Collected here are the shear modulus, elastic constant C11 and transverse speed of sound of 8 crystals that contain titanium, as obtained from MACE-MPA-0 calculations in MACE 0.3.16.

```
crystal      structure  shear modulus (GPa)  C11 (GPa)  transverse speed of sound (km/s)
Ti4AlN5           R-3m                148.8        414                               5.4
Zr2TiN3          P-3m1                130.4        424                               4.4
ZrTiO4            R-3m                 84.3        349                               4.0
BaTiAl2O6       P4/mmm                 81.1        280                               3.9
Zr2TiSiO8        I-4m2                 71.3        333                               4.0
Ti3Co3SiGe2      P-62m                 71.1        257                               3.2
Ti3SnC           Pm-3m                 69.9        236                               3.4
TiFeO3             R32                 29.0        208                               2.5
```

The elastic constant C11 spans from 208 GPa for TiFeO3 up to 424 GPa for Zr2TiN3. In most cases, a crystal with a higher elastic constant C11 also has a higher shear modulus. Compared with Ti4AlN5, Zr2TiN3 has the higher elastic constant C11 (424 GPa against 414 GPa). Even so, its shear modulus is lower: 130.4 GPa against 148.8 GPa. Averaged over the 3 crystals that contain zirconium, the elastic constant C11 is 369 GPa. For the remaining crystals the mean is 279 GPa.